Using PBEsol in GPAW, we computed the volume per atom and density of 15 crystals of space group Aem2. The table summarizes these results.

\begin{tabular}{lrr}
\hline
crystal & volume per atom (Å³) & density (g/cm³) \\
\hline
GaAuTeS & 25.26 & 7.01 \\
ZnCu2PbTe4 & 28.68 & 6.59 \\
GaInHgTe4 & 32.52 & 6.53 \\
GaInHgSe4 & 26.54 & 6.27 \\
ZnCu2GeTe4 & 26.57 & 6.06 \\
CdAg2SnSe4 & 27.40 & 5.78 \\
ZnCu2GeSe4 & 21.53 & 5.60 \\
GaAgTeS & 25.37 & 5.52 \\
GaInAs2 & 25.44 & 5.46 \\
Ag2GePbS4 & 23.74 & 5.45 \\
GaCuTeS & 22.56 & 5.39 \\
SiGe5Sn2 & 25.14 & 5.19 \\
AlIn3SbP3 & 25.90 & 4.70 \\
ZnIn2S4 & 23.30 & 4.31 \\
LiGa2CuS4 & 19.32 & 3.63 \\
\hline
\end{tabular}

At 32.52 Å³, GaInHgTe4 shows the largest volume per atom of the set. LiGa2CuS4 shows the smallest, with 19.32 Å³. In most cases, the crystals with a larger volume per atom also have a higher density. An exception appears for AlIn3SbP3 and ZnCu2GeSe4. Their volumes per atom are 25.90 Å³ and 21.53 Å³, so the volume per atom of AlIn3SbP3 is larger. Their densities are 4.70 g/cm³ and 5.60 g/cm³, so the density of AlIn3SbP3 is lower. Density is the mean atomic mass divided by the volume per atom. With mass in u and volume in Å³, multiplying by 1.6605 gives g/cm³. For the 6 crystals that contain sulfur, the volume per atom averages 23.26 Å³. For the others, it averages 26.64 Å³. With volumes per atom of 25.26 Å³ and 25.37 Å³, GaAuTeS and GaAgTeS are almost equal in volume per atom. Their densities, 7.01 g/cm³ and 5.52 g/cm³, are well apart. These calculations do not show whether all of these crystals can be made. Some exist only on paper.